Computed density of states near the Fermi level and Fermi velocity for a set of crystals that contain magnesium

The density of states near the Fermi level and Fermi velocity given here for 11 crystals that contain magnesium were obtained by calculation, with revPBE as the method and FLEUR as the code. A prior relaxation with PBEsol provided the crystal structures on which these calculations are based. The mean atomic mass listed here is derived from the formula, not computed by the workflow.

| crystal | structure | DOS within 0.2 eV of the Fermi level (states/eV per atom) | mean atomic mass (u) | mean Fermi velocity (×10⁵ m/s) |
|---|---|---|---|---|
| MgAg3 | Cu3Au type | 0.282 | 87 | 12.741 |
| LuYMgOs | F-43m | 0.601 | 120 | 4.547 |
| MgPd | CsCl type | 0.446 | 65 | 7.928 |
| LaMgAg2 | Heusler | 0.893 | 95 | 4.113 |
| MgGaAgPt | F-43m | 0.310 | 99 | 10.489 |
| MgCuO2 | P-6m2 | 0.454 | 30 | 2.923 |
| MgB2 | P6/mmm | 0.232 | 15 | 8.384 |
| MgInGe | half-Heusler | 0.607 | 71 | 8.031 |
| MgHg3 | Cu3Au type | 0.342 | 157 | 12.155 |
| MgAu3 | Cu3Au type | 0.315 | 154 | 10.474 |
| MgAl | R-3m | 0.416 | 26 | 11.782 |

Among all entries, MgAg3 shows the highest Fermi velocity and MgCuO2 the lowest Fermi velocity, with values of 12.741 ×10⁵ m/s and 2.923 ×10⁵ m/s respectively. In general, a higher Fermi velocity goes along with a lower density of states near the Fermi level in these crystals, with some exceptions. One exception is MgHg3 compared with MgB2. Although the Fermi velocity of MgHg3 is higher, at 12.155 ×10⁵ m/s against 8.384 ×10⁵ m/s, its density of states near the Fermi level of 0.342 states/eV per atom is higher than the 0.232 states/eV per atom of MgB2.